The table below lists the effective electron mass, band gap and effective hole mass of 6 crystals that contain phosphorus, calculated with PW91 in FLEUR MaX-R8.1. Before these calculations, the structures had been relaxed with a different method, PBE. Unlike the other columns, the mean atomic mass comes from the chemical formula, not from the calculations.

```
crystal,electron mass (mₑ),band gap (eV),mean atomic mass (u),hole mass (mₑ)
GaBP2 (R3m),0.377,0.5,35.62,0.276
Al3BAs2P2 (Pmm2),0.357,0.7,37.94,0.287
Li4PH (I4_1/a),0.354,1.2,9.96,1.297
GaBP2 (P-4m2),0.258,0.4,35.62,0.245
AlGa2AsP2 (P3m1),0.099,1.1,50.55,0.173
AlGa2As2P (P3m1),0.066,0.7,57.87,0.143
```

The effective electron mass ranges from 0.066 mₑ for AlGa2As2P up to 0.377 mₑ for GaBP2 (R3m). Compare the effective hole mass and effective electron mass columns: a larger effective hole mass tends to go with a larger effective electron mass. One pair that goes against it is Li4PH (effective hole mass 1.297 mₑ, effective electron mass 0.354 mₑ) and GaBP2 (R3m) (effective hole mass 0.276 mₑ, effective electron mass 0.377 mₑ). Li4PH has the larger effective hole mass, yet its effective electron mass is smaller.